Values of lattice parameter a and density were computed with PET-OMAD-S in UPET for 11 crystals of space group P-4m2 that contain sulfur. They are listed below. The mean atomic mass is not a result of the calculations. It follows directly from the chemical formula.

| crystal | a (Å) | mean atomic mass (u) | density (g/cm³) |
|---|---|---|---|
| KLiH2S2 | 5.55 | 18.70 | 1.6 |
| CsKMgS2 | 4.64 | 52.09 | 2.9 |
| Hg2TeS | 4.38 | 140.21 | 7.8 |
| HgSnS2 | 4.36 | 95.86 | 5.5 |
| In3CuSb2S2 | 4.35 | 89.46 | 5.5 |
| CdPbS2 | 4.34 | 95.93 | 5.4 |
| Mg2TeS | 4.28 | 52.07 | 3.1 |
| ZrTiS4 | 4.25 | 44.56 | 3.9 |
| ZnPbS2 | 4.03 | 84.17 | 5.4 |
| MgZnS2 | 3.88 | 38.45 | 3.1 |
| AgGaS2 | 3.74 | 60.43 | 4.8 |

A clear trend of the mean atomic mass with the lattice parameter a is not found for these crystals.